Listed are 12 crystals of space group Cmcm with their minimum direct gaps, as calculated in GPAW with HSE06@PBE. These calculations used structures relaxed previously with r2SCAN. The mean atomic mass was derived from the formula alone.

| crystal | mean atomic mass (u) | minimum direct gap (eV) |
|---|---|---|
| TlPbI3 | 158 | 2.78 |
| TlCdI3 | 139 | 2.94 |
| CsAuSe | 136 | 2.79 |
| CsLuCdTe3 | 134 | 2.28 |
| TlGeI3 | 132 | 2.40 |
| CsLuCdSe3 | 110 | 2.98 |
| CsLuCdS3 | 86 | 3.69 |
| Ta3N5 | 77 | 2.65 |
| BaWO4 | 64 | 3.82 |
| BaMgSO | 52 | 3.71 |
| BaCaZr2O6 | 46 | 5.33 |
| CaSeO4 | 31 | 6.38 |

In minimum direct gap, the table spanned 2.28 eV (CsLuCdTe3) to 6.38 eV (CaSeO4). A tendency showed between mean atomic mass and minimum direct gap: as one rose, the other mostly fell. Against this tendency, TlPbI3 had a higher mean atomic mass than CsLuCdTe3 (158 u and 134 u) but a larger minimum direct gap (2.78 eV and 2.28 eV). The series CsLuCdS3 3.69 eV, CsLuCdSe3 2.98 eV, CsLuCdTe3 2.28 eV replaced one element by the next in its group, and each step lowered the minimum direct gap. A mean minimum direct gap of 4.81 eV was found for the 4 crystals that contain oxygen, and of 2.81 eV for the others.